Calculated electron affinity, minimum direct gap and ionisation energy of single layers

Below are 16 single layers. Their electron affinity, minimum direct gap and ionisation energy were computed at the rSCAN level with VASP 6.6.1. The geometries used here come from an earlier relaxation with PBE+D3(BJ).

| crystal | electron affinity (eV) | minimum direct gap (eV) | ionisation energy (eV) |
|---|---|---|---|
| BiBr3 | 4.211 | 3.478 | 7.5 |
| SnS2 | 5.259 | 2.146 | 7.1 |
| Sb2Te3 | 4.096 | 1.012 | 5.0 |
| WSe2 | 3.551 | 1.774 | 5.3 |
| Sn2Se3S | 5.294 | 1.135 | 6.3 |
| GaS | 3.761 | 3.137 | 6.6 |
| TiPbBr6 | 5.441 | 1.677 | 7.1 |
| MoS2 | 4.288 | 1.883 | 6.2 |
| CuTeBr | 4.383 | 0.917 | 5.2 |
| InSe | 4.280 | 2.131 | 6.3 |
| HfTiN2Cl2 | 5.219 | 1.438 | 6.7 |
| BiSbTe2Se | 4.315 | 1.288 | 5.3 |
| Sb2Se3 | 4.356 | 1.073 | 5.4 |
| Bi2Te3 | 4.271 | 1.482 | 5.6 |
| Bi2Te2Se | 4.441 | 1.486 | 5.6 |
| HfSe2 | 5.016 | 1.775 | 5.8 |

A tendency appears when we sort by the ionisation energy. As the ionisation energy becomes higher, the minimum direct gap mostly becomes larger. An example against the trend is Sn2Se3S compared with WSe2. With 6.3 eV against 5.3 eV, Sn2Se3S has the higher ionisation energy. Its minimum direct gap, however, is smaller: 1.135 eV against 1.774 eV.

Likewise, HfTiN2Cl2 does not follow the tendency when set beside HfSe2. Its ionisation energy of 6.7 eV is higher than the 5.8 eV of HfSe2. Its minimum direct gap of 1.438 eV is nevertheless smaller than the 1.775 eV of HfSe2. Some crystals here contain antimony, namely 3 of them. Their minimum direct gap averages 1.124 eV. The rest average 1.881 eV. Look at the column for the minimum direct gap. Its largest entry, 3.478 eV, is that of BiBr3. Its smallest entry, 0.917 eV, is that of CuTeBr.